C-axis phonon-limited resistivity at 300 K and density of states near the Fermi level of crystals that contain carbon

The calculations used PBEsol in the unnamed code and cover 10 crystals that contain carbon. For each, the table gives the c-axis phonon-limited resistivity at 300 K and density of states near the Fermi level.

| crystal | structure | c-axis phonon-limited resistivity at 300 K (μΩ cm) | DOS within 0.2 eV of the Fermi level (states/eV per atom) |
|---|---|---|---|
| Zr4CN2 | I-4m2 | 39.9 | 0.61 |
| ZrTiC | R3m | 36.6 | 0.53 |
| Zr4CN2 | I4/mmm | 32.8 | 0.51 |
| Nb2C | CdI2 type | 33.5 | 0.48 |
| TaNbC2 | P-4m2 | 21.5 | 0.42 |
| TiTaAlC | P6_3mc | 15.6 | 0.34 |
| TaNb2C3 | P-3m1 | 19.1 | 0.33 |
| ZrTa2C3 | I4/mmm | 16.1 | 0.30 |
| Ti2CS | P6_3/mmc | 17.0 | 0.24 |
| Zr2HfC3 | P-3m1 | 15.5 | 0.15 |

Across the table, the c-axis phonon-limited resistivity at 300 K spans from 15.5 μΩ cm for Zr2HfC3 up to 39.9 μΩ cm for Zr4CN2 (I-4m2). The c-axis phonon-limited resistivity at 300 K mostly increases with the density of states near the Fermi level, so a higher density of states near the Fermi level usually means a higher c-axis phonon-limited resistivity at 300 K.

The tendency does not hold for TiTaAlC and Ti2CS. Although TiTaAlC has a higher density of states near the Fermi level, 0.34 states/eV per atom compared with 0.24 states/eV per atom, its c-axis phonon-limited resistivity at 300 K of 15.6 μΩ cm is lower than the 17.0 μΩ cm of Ti2CS. A mean c-axis phonon-limited resistivity at 300 K of 18.1 μΩ cm is found for the 4 crystals that contain tantalum, while the other crystals average 29.2 μΩ cm.